Transverse speed of sound and longitudinal speed of sound in a set of crystals that contain rhodium

For 13 crystals that contain rhodium we calculated the transverse speed of sound and longitudinal speed of sound with r2SCAN, using the unnamed code, and the results are collected in the following table. We list the mean atomic mass for reference. It is worked out from the formula, not from the calculations.

| crystal | mean atomic mass (u) | transverse speed of sound (km/s) | longitudinal speed of sound (km/s) |
|---|---|---|---|
| LiSc2Rh (Heusler) | 49.94 | 2.4 | 5.178 |
| TiAl2Rh (P3m1) | 51.19 | 3.3 | 6.138 |
| Al5RhMo2 (P4/mmm) | 53.72 | 3.5 | 6.581 |
| V6CoRh (Pm-3) | 58.44 | 3.9 | 7.142 |
| Ti3Co4Rh (R-3m) | 60.28 | 2.8 | 6.041 |
| Al6CoRh2Ru3 (Cmmm) | 60.82 | 4.0 | 6.970 |
| MnAlNiRh (Pmmm) | 60.88 | 3.3 | 6.129 |
| RhSi (P2_13) | 65.50 | 3.4 | 6.631 |
| TiAlRhRu (P4mm) | 69.71 | 3.7 | 6.671 |
| V3Rh5 (Amm2) | 83.42 | 3.3 | 6.319 |
| Nb5VCoRh (Pmm2) | 84.66 | 3.2 | 6.138 |
| TiNbRhMo (F-43m) | 84.91 | 3.2 | 6.159 |
| RhRu (P4/mmm) | 101.99 | 4.0 | 6.771 |

As a rule of thumb for this table, the transverse speed of sound is higher in crystals whose longitudinal speed of sound is higher. The tendency does not hold everywhere. Compare TiNbRhMo and MnAlNiRh: the longitudinal speed of sound is 6.159 km/s for TiNbRhMo and 6.129 km/s for MnAlNiRh, while the transverse speed of sound is 3.2 km/s for TiNbRhMo and 3.3 km/s for MnAlNiRh, so the transverse speed of sound of TiNbRhMo is lower. The longitudinal speed of sound spans from 5.178 km/s for LiSc2Rh to 7.142 km/s for V6CoRh. If we split the table, the 3 crystals that contain ruthenium come to a mean longitudinal speed of sound of 6.804 km/s, compared with 6.246 km/s for the others.